Crystals of space group P6_3/mmc that contain nitrogen: formation energy and lattice parameter a

What follows is a table of 14 crystals of space group P6_3/mmc that contain nitrogen. The formation energy and lattice parameter a given for each were calculated in the unnamed code with PBEsol.

```
crystal  formation energy (eV/atom)  a (Å)
CuAgN                          0.75   3.24
ZnAgN                          0.51   3.36
MgAgN                          0.23   3.50
Mo2AlN                        -0.30   2.83
MgCN2                         -0.66   3.26
V2InN                         -0.73   2.99
Zr2MoN                        -0.74   3.14
TaMo2N3                       -0.77   2.86
V2AlN                         -0.90   2.85
ScTi2N                        -0.97   3.02
Zr2AlN                        -1.21   3.22
YTaN2                         -1.63   3.15
TiN                           -1.78   3.47
Zr2SN2                        -1.84   3.59
```

- Of all the crystals in the table, Zr2SN2 has the largest lattice parameter a, 3.59 Å, and Mo2AlN the smallest, 2.83 Å.
- Between the formation energy and the lattice parameter a no clear relation can be seen in this table.
- It is useful to split the table. The 3 crystals that contain molybdenum average 2.94 Å in lattice parameter a, while the others average 3.24 Å.